## Films with (0001) faces: mean nearest-neighbour distance and surface energy

The table we put together listed the mean nearest-neighbour distance and surface energy of 14 films with (0001) faces, all calculated with PET-OMat-S in UPET.

```
crystal       crystal structure    film  mean nearest-neighbour distance (Å)  surface energy (J/m²)
In(0001)                   R-3m   5.7 Å                               3.3472                   0.30
Te(0001)                 P3_221  17.9 Å                               2.8763                   0.38
CuS(0001)              P6_3/mmc  22.0 Å                               2.2095                   0.59
In2Pt3(0001)           P6_3/mmc  13.7 Å                               2.7584                   0.67
VGe2(0001)               P6_222   6.6 Å                               2.5964                   1.27
Pd2Pt7(0001)              P-31m  13.5 Å                               2.7759                   1.38
Cu(0001)                    hcp  14.9 Å                               2.5503                   1.40
WSi2(0001)               P6_422  11.1 Å                               2.5182                   1.62
MoSi2(0001)              P6_222   6.6 Å                               2.5416                   1.80
CoNi2(0001)           CdI2 type  12.0 Å                               2.4558                   1.89
VSi2(0001)               P6_422   4.2 Å                               2.4529                   1.96
Tc(0001)                    hcp   4.4 Å                               2.5475                   2.05
Co(0001)                    hcp   7.9 Å                               2.4317                   2.10
Ti3N2(0001)                R-3c   7.2 Å                               1.9974                   2.64
```

On the whole, mean nearest-neighbour distance and surface energy pulled in opposite directions here. Where the mean nearest-neighbour distance was larger, the surface energy was mostly lower. One exception was Tc(0001) against CuS(0001). Tc(0001) had the larger mean nearest-neighbour distance (2.5475 Å against 2.2095 Å), yet its surface energy was higher, 2.05 J/m² against 0.59 J/m². Of all the crystals, In(0001) had the largest mean nearest-neighbour distance, 3.3472 Å, and Ti3N2(0001) had the smallest mean nearest-neighbour distance, 1.9974 Å.